Computed values for crystals that contain silicon: band gap and density

Calculations with LDA in the unnamed plane-wave code give the band gap and density for each of the 8 crystals that contain silicon in the table.

| crystal | band gap (eV) | density (g/cm³) |
|---|---|---|
| SiO2 (Ia-3) | 5.81 | 2.71 |
| SiO2 (P2_13) | 5.64 | 2.28 |
| SiO2 (P4_32_12) | 5.57 | 2.37 |
| ZnSiP2 (chalcopyrite) | 1.11 | 3.53 |
| FeSi (CsCl type) | 0.00 | 7.01 |
| LaIr2Si2 (I4/mmm) | 0.00 | 11.36 |
| FeSi2 (P4/mmm) | 0.00 | 5.23 |
| Ti5Si (R32) | 0.00 | 4.86 |

Averaged over the 3 crystals that contain oxygen, the band gap comes to 5.67 eV, compared with 0.22 eV for the rest. There is a general trend in the table. When the density is higher, the band gap is in most cases smaller. An exception can be seen in SiO2 (Ia-3) and SiO2 (P2_13). With a density of 2.71 g/cm³ against 2.28 g/cm³, SiO2 (Ia-3) has the higher density, and still its band gap is larger: 5.81 eV against 5.64 eV for SiO2 (P2_13).